Crystals of space group I4mm: c-axis product of resistivity and mean free path, Debye temperature and c-axis Drude plasma energy

The c-axis product of resistivity and mean free path, Debye temperature and c-axis Drude plasma energy shown here were obtained from PBEsol calculations in VASP for 10 crystals of space group I4mm.

```
crystal,c-axis product of resistivity and mean free path (×10⁻¹⁶ Ω m²),elastic Debye temperature (K),c-axis Drude plasma energy (eV)
LaGa3Rh,19.709,248,3.95
TiAlCu,10.873,486,4.16
CoNiCu,8.053,476,5.85
VWGe,5.666,375,6.28
SrMg2InGe,42.827,305,2.86
Hf2NbCN2,21.461,570,3.81
AlNiPt,9.721,353,5.85
TiTaNbC3,8.527,728,6.50
TaWGe,5.905,306,7.23
Ti2NbC2N,8.578,883,5.85
```

No clear relation between Debye temperature and c-axis Drude plasma energy could be seen in this table. SrMg2InGe and TaWGe had almost the same Debye temperature (305 K and 306 K), but their c-axis Drude plasma energy differed clearly, at 2.86 eV and 7.23 eV. Of all the crystals in the table, Ti2NbC2N had the highest Debye temperature (883 K), and LaGa3Rh had the lowest Debye temperature (248 K).